## Films that contain silicon, calculated ionisation energy, minimum direct gap and electron affinity

Listed are 12 films that contain silicon with their ionisation energy, minimum direct gap and electron affinity, as calculated with LDA in VASP 6.6.1. Before the calculations, each structure was relaxed with PBE.

| crystal | crystal structure | film | ionisation energy (eV) | minimum direct gap (eV) | electron affinity (eV) |
|---|---|---|---|---|---|
| HfSiC2(11-20) | R3m | 9.9 Å | 4.0 | 0.9 | 3.3 |
| SiGe5(100) | I-4m2 | 8.1 Å, H-capped | 4.6 | 0.9 | 3.7 |
| SiGe(11-20) | P3m1 | 7.9 Å, H-capped | 4.7 | 1.1 | 3.6 |
| SiPb(11-20) | wurtzite | 8.8 Å | 4.8 | 0.6 | 4.5 |
| Si2Sn(11-20) | P-3m1 | 8.3 Å, H-capped | 4.8 | 1.2 | 3.7 |
| Si4GeSn(010) | Imm2 | 4.0 Å, H-capped | 4.9 | 1.4 | 3.5 |
| Si2GeC(100) | Pmn2_1 | 8.6 Å | 5.0 | 0.7 | 4.6 |
| Si5Ge(100) | Imm2 | 3.9 Å, H-capped | 5.2 | 2.0 | 3.2 |
| ZnSiN2(11-20) | P3m1 | 9.2 Å | 5.5 | 1.0 | 4.5 |
| MgSiO3(11-20) | R3c | 4.9 Å | 6.6 | 3.1 | 3.5 |
| Si2SO3(0001) | – | 7 Å, S at the surface | 7.3 | 2.6 | 4.6 |
| SiO2(010) | Cc | 4.4 Å | 8.6 | 5.3 | 3.3 |

SiO2(010) has the largest minimum direct gap in the table, 5.3 eV. The smallest minimum direct gap, 0.6 eV, belongs to SiPb(11-20). In most cases, the minimum direct gap increases as the ionisation energy does. One exception is Si2GeC(100) compared with SiGe(11-20): its ionisation energy is higher (5.0 eV against 4.7 eV), but its minimum direct gap is smaller (0.7 eV against 1.1 eV). Of the crystals listed, 3 contain oxygen. Their mean minimum direct gap is 3.7 eV, compared with 1.1 eV for the others.